# Calculated ionisation energy, band gap and electron affinity for films that contain phosphorus

Using GPAW with MS2, the ionisation energy, band gap and electron affinity of 9 films that contain phosphorus were calculated, and they are listed in the following table. All structures used here had first been relaxed with PBE.

| crystal | crystal structure | film | ionisation energy (eV) | band gap (eV) | electron affinity (eV) |
|---|---|---|---|---|---|
| GaP(11-20) | wurtzite | 9.7 Å | 5.721 | 1.9 | 3.8 |
| AlGa2P3(010) | Imm2 | 17.5 Å | 5.782 | 1.4 | 4.4 |
| AlGa3As2P2(010) | Cm | 6.0 Å | 5.504 | 0.6 | 4.9 |
| Ga2AsP(100) | Pmn2_1 | 4.0 Å | 5.846 | 2.1 | 3.8 |
| GaPO4(100) | I-4 | 7.5 Å | 8.626 | 3.3 | 5.3 |
| Na3PSe4(100) | P-42_1c | 11.1 Å | 5.708 | 2.0 | 3.7 |
| Ga4As3P(010) | Cm | 6.0 Å | 5.306 | 0.5 | 4.8 |
| AlP(10-10) | wurtzite | 10.1 Å | 5.984 | 2.2 | 3.8 |
| Al2GaP3(11-20) | P3m1 | 5.8 Å | 5.791 | 0.7 | 5.1 |

Crystals with a larger band gap mostly have a higher ionisation energy as well. An exception is Na3PSe4(100), whose band gap of 2.0 eV is larger than that of Al2GaP3(11-20) (0.7 eV), while its ionisation energy, 5.708 eV, is lower than that of Al2GaP3(11-20), 5.791 eV. GaPO4(100) has the largest band gap in the table, 3.3 eV, and Ga4As3P(010) has the smallest, 0.5 eV. Grouping the crystals shows that the 3 which contain arsenic reach a mean band gap of 1.1 eV, against 1.9 eV for the others.